## Mean nearest-neighbour distance and net spin moment per atom for crystals that contain europium

For 11 crystals that contain europium, unnamed-code calculations at the r2SCAN level give the mean nearest-neighbour distance and net spin moment per atom shown below.

```json
[
  {"crystal": "SrEuCuO4", "structure": "I4mm", "mean nearest-neighbour distance (Å)": 2.07, "net moment per atom (μB)": 0.869},
  {"crystal": "La3Eu3Ga2O10", "structure": "Fmm2", "mean nearest-neighbour distance (Å)": 2.09, "net moment per atom (μB)": 1.221},
  {"crystal": "Eu3In2O5F2", "structure": "I4/mmm", "mean nearest-neighbour distance (Å)": 2.27, "net moment per atom (μB)": 1.740},
  {"crystal": "EuRu4P12", "structure": "Im-3", "mean nearest-neighbour distance (Å)": 2.35, "net moment per atom (μB)": 0.397},
  {"crystal": "SrEuO2", "structure": "P2/m", "mean nearest-neighbour distance (Å)": 2.54, "net moment per atom (μB)": 1.748},
  {"crystal": "Sr3EuSi8", "structure": "R32", "mean nearest-neighbour distance (Å)": 2.67, "net moment per atom (μB)": 0.577},
  {"crystal": "EuOs4Sb12", "structure": "Im-3", "mean nearest-neighbour distance (Å)": 2.69, "net moment per atom (μB)": 0.345},
  {"crystal": "EuAlGe", "structure": "P-6m2", "mean nearest-neighbour distance (Å)": 2.75, "net moment per atom (μB)": 2.401},
  {"crystal": "EuSi3", "structure": "Cu3Au type", "mean nearest-neighbour distance (Å)": 2.95, "net moment per atom (μB)": 0.000},
  {"crystal": "Eu2MnCrBi4", "structure": "Imm2", "mean nearest-neighbour distance (Å)": 3.08, "net moment per atom (μB)": 0.053},
  {"crystal": "NaEuInHg", "structure": "P4/nmm", "mean nearest-neighbour distance (Å)": 3.27, "net moment per atom (μB)": 1.791}
]
```

Sorting by mean nearest-neighbour distance leaves the net spin moment per atom without a clear pattern. Mean nearest-neighbour distance ranges from 2.07 Å for SrEuCuO4 to 3.27 Å for NaEuInHg.